### Table of distance to the site's neighbours and change in volume per atom for point defects in crystals that contain carbon

This table holds calculated values for 18 point defects in crystals that contain carbon. It gives their distance to the site's neighbours and change in volume per atom. MACE-MPA-0 in MACE 0.3.16 was used.

| crystal | crystal structure | defect | mean distance to neighbours (Å) | change in volume (%) |
|---|---|---|---|---|
| LaCO | C2/m | P-doped, cell of 24 atoms | 1.610 | 1.9 |
| CaCO3 | R-3c | 25% Al | 1.694 | 6.6 |
| Si4SnC5 | Cm | B-doped, cell of 30 atoms | 1.937 | 1.0 |
| Zn2C | rutile | Co-doped, cell of 24 atoms | 1.970 | -2.3 |
| Si5SnC6 | Cm | 5.56% B | 2.013 | 1.0 |
| Si7C | P-43m | Ge-doped, cell of 32 atoms | 2.094 | 0.4 |
| Ti5CN4 | I4/m | Mo-doped, cell of 30 atoms | 2.160 | 0.2 |
| TaSiC2 | P6_3mc | 12.5% Sb | 2.186 | 1.3 |
| GeSnC2 | P3m1 | 25% Sb | 2.195 | 3.9 |
| Ti3W3C5 | Cm | Hf-doped, cell of 33 atoms | 2.214 | 1.3 |
| TiC | rock salt | Hf-doped, cell of 32 atoms | 2.224 | 1.7 |
| Nb4C3N | P-6m2 | 8.33% W | 2.229 | -1.2 |
| TaNb2CN2 | Imm2 | 10% Hf, +1.5% biaxial strain in the (001) plane | 2.248 | -0.2 |
| HfMoC2 | P-3m1 | Nb-doped, cell of 36 atoms | 2.307 | -0.6 |
| Hf2Nb2CN3 | Pm | 8.33% O, −0.75% biaxial strain in the (001) plane | 2.332 | 0.3 |
| Si2GeC | P3m1 | As-doped, cell of 36 atoms | 2.410 | 6.7 |
| Hf5Al2C3 | R-3m | S-doped, cell of 30 atoms | 2.437 | 1.7 |
| YC2 | I4/mmm | Ca-doped, cell of 24 atoms | 2.675 | 1.6 |

The distance to the site's neighbours varies without a clear pattern as the change in volume per atom changes. The largest value of the change in volume per atom is 6.7 %, for As-doped Si2GeC. The smallest is -2.3 %, for Co-doped Zn2C.

Among the crystals, 3 contain niobium. On average, their change in volume per atom is -0.4 %. The remaining crystals average 1.8 %. The change in volume per atom of CaCO3 with 25% Al is 6.6 %, that of As-doped Si2GeC is 6.7 %. These are almost equal. The distance to the site's neighbours, however, is 1.694 Å for CaCO3 with 25% Al and 2.410 Å for As-doped Si2GeC.